The mean nearest-neighbour distance and band gap given here for 10 films with (010) faces that contain nitrogen come from PBEsol calculations in GPAW.

| crystal | crystal structure | film | mean nearest-neighbour distance (Å) | band gap (eV) |
|---|---|---|---|---|
| GeSnN2(010) | Ima2 | 3.8 Å | 1.881 | 0.875 |
| Ge2SiN4(010) | P2_1/m | 6.1 Å | 1.737 | 1.379 |
| YScN2(010) | C2/m | 5.0 Å | 2.153 | 0.206 |
| NaNO2(010) | Imm2 | 13.6 Å | 1.545 | 1.936 |
| AlB2N3(010) | Cc | 8.0 Å | 1.509 | 2.436 |
| TaNO(010) | P2_1/c | 5.0 Å | 1.925 | 0.662 |
| Ca2AuN(010) | Cmcm | 9.7 Å | 2.488 | 0.000 |
| ZrSiN2F2(010) | Fdd2 | 7.4 Å | 1.749 | 2.707 |
| HfTiCrN3(010) | Imm2 | 8.6 Å | 2.074 | 0.000 |
| Al5InN6(010) | C2/m | 13.3 Å | 1.984 | 0.388 |

The band gap mostly falls as the mean nearest-neighbour distance rises, being smaller in crystals whose mean nearest-neighbour distance is larger. Against this, ZrSiN2F2(010) has a larger mean nearest-neighbour distance than NaNO2(010) (1.749 Å against 1.545 Å) but a larger band gap (2.707 eV against 1.936 eV). For Ge2SiN4(010) the mean nearest-neighbour distance is 1.737 Å and the band gap is 1.379 eV. For ZrSiN2F2(010) they are 1.749 Å and 2.707 eV, so only the band gap differs clearly.